Here we compare mean nearest-neighbour distance, linear thermal expansion coefficient at 300 K and Young's modulus for 14 crystals that contain rhodium. The values come from calculations with PBEsol, run in VASP 6.6.1.

| crystal | structure | mean nearest-neighbour distance (Å) | linear thermal expansion at 300 K (×10⁻⁶/K) | Young's modulus (GPa) |
|---|---|---|---|---|
| Sc4Ag3Rh | Im-3m | 2.8842 | 14.9 | 103 |
| BaRh2P2 | I4/mmm | 2.5346 | 10.9 | 136 |
| GaRh | CsCl type | 2.5944 | 10.8 | 173 |
| AgRh3 | Cu3Au type | 2.7205 | 10.2 | 255 |
| ScRh3 | Cu3Au type | 2.7381 | 9.3 | 245 |
| Al3Co2Rh | P-3m1 | 2.4580 | 9.1 | 288 |
| LuRh2 | cubic Laves | 2.7567 | 8.7 | 210 |
| YRh2 | cubic Laves | 2.7821 | 8.6 | 192 |
| VRh3 | Cu3Au type | 2.6555 | 8.2 | 444 |
| HfRh3 | Cu3Au type | 2.7497 | 8.0 | 324 |
| Al3Rh2Ru | P-3m1 | 2.5666 | 7.8 | 319 |
| LuRh3B | Pm-3m | 2.2322 | 7.3 | 269 |
| NbRh3 | Cu3Au type | 2.7181 | 7.3 | 416 |
| TaRh3 | Cu3Au type | 2.7197 | 7.1 | 431 |

In most cases, the linear thermal expansion coefficient at 300 K is smaller when the Young's modulus is higher. This is a tendency, not a law. Not every crystal fits. VRh3 has a higher Young's modulus than LuRh3B (444 GPa against 269 GPa), but a larger linear thermal expansion coefficient at 300 K (8.2 ×10⁻⁶/K against 7.3 ×10⁻⁶/K). In the series VRh3 8.2 ×10⁻⁶/K, NbRh3 7.3 ×10⁻⁶/K, TaRh3 7.1 ×10⁻⁶/K, only one element is replaced, down the same group. The linear thermal expansion coefficient at 300 K drops step by step.